**Results for crystals of three elements: volume per atom, density and density of states near the Fermi level**

Using the unnamed code at the rVV10 level, we calculated the volume per atom, density and density of states near the Fermi level of 13 crystals of three elements. The results are tabulated below.

| crystal | volume per atom (Å³) | density (g/cm³) | DOS within 0.2 eV of the Fermi level (states/eV per atom) |
|---|---|---|---|
| HfTiTe6 (Pm) | 29.382 | 7.008 | 0.3 |
| CdAgSb3 (I4mm) | 27.230 | 7.142 | 0.5 |
| Si2GeSn (P3m1) | 24.931 | 4.121 | 0.2 |
| Ga4Te3S3 (C2/m) | 24.911 | 5.052 | 0.3 |
| Hg2SeS (Amm2) | 24.847 | 8.558 | 0.4 |
| Hg2SeS (P4/mmm) | 23.555 | 9.027 | 0.5 |
| Ti2WSe6 (C2/m) | 21.971 | 6.327 | 0.6 |
| CdGeS2 (P4/mmm) | 20.963 | 4.934 | 0.1 |
| CoPd5I2 (I4/mmm) | 20.796 | 8.432 | 1.1 |
| ReAsBr (P-6m2) | 20.394 | 9.256 | 1.0 |
| Nb3SeS5 (R3) | 20.386 | 4.688 | 0.6 |
| AlBAs2 (C2/m) | 18.867 | 4.128 | 0.1 |
| ScB3N4 (P-6m2) | 11.408 | 2.427 | 0.2 |

- The density ranges from 2.427 g/cm³ for ScB3N4 to 9.256 g/cm³ for ReAsBr.
- Crystals with a higher density of states near the Fermi level generally have a higher density as well, although the trend is not without exceptions.
- For Nb3SeS5 and HfTiTe6 the pattern is reversed: Nb3SeS5 has the higher density of states near the Fermi level (0.6 states/eV per atom vs 0.3 states/eV per atom) but the lower density (4.688 g/cm³ vs 7.008 g/cm³).